Here you will find calculated values of the outward shift of the neighbours and maximum shift of a host atom for 11 germanium vacancies in crystals that contain nitrogen. The calculations were done with SevenNet-l3i5 in SevenNet.

| crystal | crystal structure | defect | mean outward shift of neighbours (Å) | max. shift of a host atom (Å) |
|---|---|---|---|---|
| SiGe3N4O2 | P1 | Ge vacancy (site 3 of 3), cell of 29 atoms | -0.02 | 0.256 |
| Si2GeN4 | Pm | Ge vacancy (site 2 of 2), cell of 27 atoms | 0.09 | 0.161 |
| Si3Ge3N8 | R-3m | Ge vacancy (4-fold site), cell of 27 atoms | 0.23 | 0.266 |
| SiGe5N8 | Pm | Ge vacancy (site 1 of 5), cell of 27 atoms | 0.05 | 0.147 |
| Ge2SiN4 | Cc | Ge vacancy (site 1 of 2), cell of 27 atoms | 0.01 | 0.085 |
| Ge3N4 | P6_3/m | Ge vacancy, cell of 27 atoms | 0.05 | 0.123 |
| LiGe2N3 | Cmc2_1 | Ge vacancy, cell of 35 atoms | 0.13 | 0.198 |
| Ge2SnN4 | P2_1/m | Ge vacancy (site 1 of 2), cell of 27 atoms | 0.10 | 0.562 |
| SiGeN2O | Cm | Ge vacancy, −1.5% biaxial strain in the (001) plane, cell of 34 atoms | 0.08 | 0.208 |
| Zn3Al2Ge3N8 | Cmm2 | Ge vacancy (site 2 of 2), cell of 31 atoms | 0.57 | 1.028 |
| Zr3Ge3N8 | R3 | Ge vacancy, cell of 27 atoms | 0.23 | 1.021 |

Of all crystals in the table, the Ge vacancy in Zn3Al2Ge3N8 has the largest outward shift of the neighbours (0.57 Å) and the Ge vacancy in SiGe3N4O2 the smallest (-0.02 Å). Looking at the outward shift of the neighbours and the maximum shift of a host atom side by side, the two tend to rise together. The Ge vacancy in Si2GeN4 and the Ge vacancy in SiGe3N4O2 go against this tendency. The outward shift of the neighbours of the Ge vacancy in Si2GeN4 (0.09 Å) is larger than that of the Ge vacancy in SiGe3N4O2 (-0.02 Å), yet its maximum shift of a host atom (0.161 Å) is smaller than the maximum shift of a host atom of the Ge vacancy in SiGe3N4O2 (0.256 Å). For the 6 crystals in the table that contain silicon, the outward shift of the neighbours averages 0.07 Å, while the remaining crystals average 0.22 Å.